For 9 crystals of space group P2/c, the volume per atom and shear modulus were calculated with MACE-MPA-0 using MACE 0.3.16, and the table gives the results. The mean atomic mass comes from the chemical formula, not from the calculations.

| crystal | mean atomic mass (u) | volume per atom (Å³) | shear modulus (GPa) |
|---|---|---|---|
| HfTaSi4 | 79 | 15.25 | 109.4 |
| HfWSi4 | 79 | 14.69 | 106.8 |
| TaGaO4 | 52 | 10.99 | 81.2 |
| NbMoAs4 | 81 | 17.55 | 78.0 |
| ScNbO4 | 34 | 12.06 | 61.4 |
| TiAl4Mo | 42 | 15.39 | 60.4 |
| YNbO4 | 41 | 12.73 | 59.6 |
| LaNbO4 | 49 | 14.14 | 49.8 |
| Fe3NiPt | 84 | 12.71 | 42.8 |

The shear modulus does not follow the volume per atom in any clear way here. HfTaSi4 has the highest shear modulus, 109.4 GPa, while Fe3NiPt has the lowest, 42.8 GPa. In the series ScNbO4 61.4 GPa, YNbO4 59.6 GPa, LaNbO4 49.8 GPa, one element moves down a group, and the shear modulus falls at each step.